### Results for crystals that contain iodine: density and volume per atom

For 8 crystals that contain iodine I computed the density and volume per atom with PBEsol in GPAW. The table gives the results. Unlike the other columns, the mean atomic mass follows directly from the formula.

```
crystal,density (g/cm³),mean atomic mass (u),volume per atom (Å³)
AuTe2I (Pmma),8.0,145,29.89
BaPI (Cc),4.7,98,34.73
RbAuIBr2 (P-1),5.4,114,34.82
La3CI5 (P-1),5.3,118,36.78
CsSnI2Br (Pmmm),4.6,117,42.13
CsPbIBr2 (Imma),4.8,125,43.08
K2InBiI6 (Fm-3m),4.1,116,46.59
Cs4I3Br (Pm-3m),3.8,124,53.86
```

The volume per atom and the density tend to run against each other: a larger volume per atom mostly comes with a lower density. La3CI5 and BaPI go against this. La3CI5 has the larger volume per atom of the two (36.78 Å³ against 34.73 Å³), but its density of 5.3 g/cm³ is higher than the 4.7 g/cm³ of BaPI. Since density is the mean atomic mass divided by the volume per atom, La3CI5 can be denser than BaPI despite its larger volume per atom. Its atoms are heavier on average, 118 u against 98 u. The mean density is 4.4 g/cm³ for the 3 crystals that contain caesium and 5.5 g/cm³ for the remaining ones.